12 crystals of space group C2. Columns: volume per atom and Debye temperature. Values calculated with PET-OMat-S+D3(BJ), run in UPET 0.3.1.

<table>
<tr><th>crystal</th><th>volume per atom (Å³)</th><th>elastic Debye temperature (K)</th></tr>
<tr><td>Mg3Zn2CdHg2Te8</td><td>32.403</td><td>167</td></tr>
<tr><td>Mg2Cd2HgSe5</td><td>27.648</td><td>183</td></tr>
<tr><td>TeSe11</td><td>25.740</td><td>186</td></tr>
<tr><td>ZnIn4CdSe8</td><td>27.607</td><td>192</td></tr>
<tr><td>Mg2Ge2Sb3As</td><td>29.312</td><td>222</td></tr>
<tr><td>Al3Ga2InSb6</td><td>29.913</td><td>247</td></tr>
<tr><td>Mg2Ge2SbAs3</td><td>26.058</td><td>257</td></tr>
<tr><td>Zn6TeS5</td><td>20.750</td><td>317</td></tr>
<tr><td>WSnO5</td><td>12.135</td><td>441</td></tr>
<tr><td>TiWO5</td><td>11.400</td><td>507</td></tr>
<tr><td>ScInN2</td><td>11.988</td><td>597</td></tr>
<tr><td>Sc3GaIn2N6</td><td>11.475</td><td>620</td></tr>
</table>

- Where the Debye temperature is higher, the volume per atom is mostly smaller.
- Exception: Al3Ga2InSb6 has the higher Debye temperature (247 K vs 186 K for TeSe11), but its volume per atom is larger (29.913 Å³ vs 25.740 Å³).
- Crystals that contain cadmium: 3, mean Debye temperature 181 K. All others: mean 377 K.
- Of all entries, Sc3GaIn2N6 has the highest Debye temperature and Mg3Zn2CdHg2Te8 the lowest (620 K and 167 K).